**Comparing outward shift of the neighbours, maximum shift of a host atom and defect formation energy in zinc vacancies in crystals that contain oxygen**

Each row of the table is one of 8 zinc vacancies in crystals that contain oxygen, and the columns give the outward shift of the neighbours, maximum shift of a host atom and defect formation energy. These numbers were not measured but calculated, with MACE-MPA-0 in MACE 0.3.16.

| crystal | crystal structure | defect | mean outward shift of neighbours (Å) | max. shift of a host atom (Å) | defect formation energy (eV) |
|---|---|---|---|---|---|
| Zn2SnO4 | spinel | Zn vacancy, cell of 27 atoms | 0.1 | 0.210 | 5.02 |
| Zn2AlGa3O8 | R-3m | Zn vacancy, cell of 27 atoms | 0.1 | 0.116 | 6.07 |
| MgZnO2 | R3m | Zn vacancy (site 1 of 2), cell of 31 atoms | 0.2 | 0.287 | 4.67 |
| MgZn7O8 | P3m1 | Zn vacancy (site 5 of 7), cell of 47 atoms | 0.2 | 0.544 | 4.43 |
| MgZn4CdO6 | Cm | Zn vacancy (site 1 of 4), cell of 35 atoms | 0.3 | 0.651 | 4.07 |
| Zn4CdO5 | R3m | Zn vacancy (site 3 of 4), cell of 29 atoms | 0.3 | 0.306 | 5.16 |
| ZnGeO3 | R-3 | Zn vacancy, cell of 39 atoms | 0.1 | 0.233 | 4.50 |
| Zn4SiGeO8 | I-4 | Zn vacancy, cell of 27 atoms | 0.1 | 0.154 | 5.68 |

There is a tendency in the table: where the outward shift of the neighbours is larger, the maximum shift of a host atom is usually larger as well. It is a tendency, not a strict law, so some crystals may not follow it. The Zn vacancy in Zn4CdO5 does not follow this pattern. Its outward shift of the neighbours of 0.3 Å is larger than the 0.2 Å of the Zn vacancy in MgZn7O8, yet its maximum shift of a host atom, 0.306 Å, is smaller than that of the Zn vacancy in MgZn7O8 (0.544 Å).

Of all the crystals in the table, the Zn vacancy in MgZn4CdO6 has the largest maximum shift of a host atom, at 0.651 Å, and the Zn vacancy in Zn2AlGa3O8 has the smallest maximum shift of a host atom, at 0.116 Å. On average, the maximum shift of a host atom is 0.494 Å for the 3 crystals that contain magnesium and 0.204 Å for all the others.

The defect energies below assume that atoms are exchanged with the pure elements. The defects themselves are neutral.